Ionisation energy, band gap and electron affinity of films that contain oxygen

This table gathers 15 films that contain oxygen and gives the ionisation energy, band gap and electron affinity of each, as r2SCAN predicts them in VASP. Before these calculations, PBE relaxes the crystal structures.

| crystal | crystal structure | film | ionisation energy (eV) | band gap (eV) | electron affinity (eV) |
|---|---|---|---|---|---|
| Y2O3(0001) | P-3m1 | 17.7 Å | 6.60 | 4.803 | 1.796 |
| ScNbO4(001) | I4_1/a | 10.6 Å | 7.93 | 3.650 | 4.284 |
| LaLuO3(11-20) | P3m1 | 7.5 Å | 4.37 | 3.350 | 1.015 |
| LaYO3(11-20) | P3m1 | 9.5 Å | 4.27 | 3.291 | 0.983 |
| YNbO4(100) | P2_1 | 15.6 Å | 7.11 | 3.167 | 3.944 |
| Ba2CaMoO6(110) | Fm-3m | 6.0 Å | 4.93 | 2.814 | 2.115 |
| TiO2(100) | rutile | 13.9 Å | 7.97 | 2.571 | 5.402 |
| NaSbO3(10-11) | R-3 | 13.5 Å | 6.65 | 2.271 | 4.381 |
| NbVO5(100) | Pmn2_1 | 9.3 Å | 7.07 | 1.948 | 5.121 |
| CaHfTeO2(100) | I4mm | 7.6 Å | 3.10 | 1.379 | 1.725 |
| Ta2O5(010) | Pmmn | 13.1 Å | 5.89 | 1.375 | 4.515 |
| ZnO(10-10) | wurtzite | 11.4 Å | 6.04 | 1.251 | 4.787 |
| Li2CuO2(010) | Immm | 3.7 Å | 3.52 | 1.123 | 2.399 |
| GeO2(001) | rutile | 8.7 Å | 7.46 | 0.944 | 6.515 |
| VO2(001) | P4_2/mnm | 4.3 Å | 5.36 | 0.224 | 5.140 |

Crystals with a larger electron affinity mostly have a higher ionisation energy as well. With an electron affinity of 5.140 eV, VO2(001) outranks YNbO4(100) at 3.944 eV. Its ionisation energy, however, comes out lower: 5.36 eV for VO2(001) against 7.11 eV for YNbO4(100).

Compare NbVO5(100) with ScNbO4(001) and the rule fails again. The electron affinity is larger for NbVO5(100), 5.121 eV rather than 4.284 eV. The ionisation energy, however, is lower for NbVO5(100): 7.07 eV, where ScNbO4(001) has 7.93 eV. The mean electron affinity reaches 2.241 eV in the 3 crystals that contain yttrium and 3.950 eV in the remaining crystals. GeO2(001) has the largest electron affinity in the table, 6.515 eV, while LaYO3(11-20) has the smallest, 0.983 eV.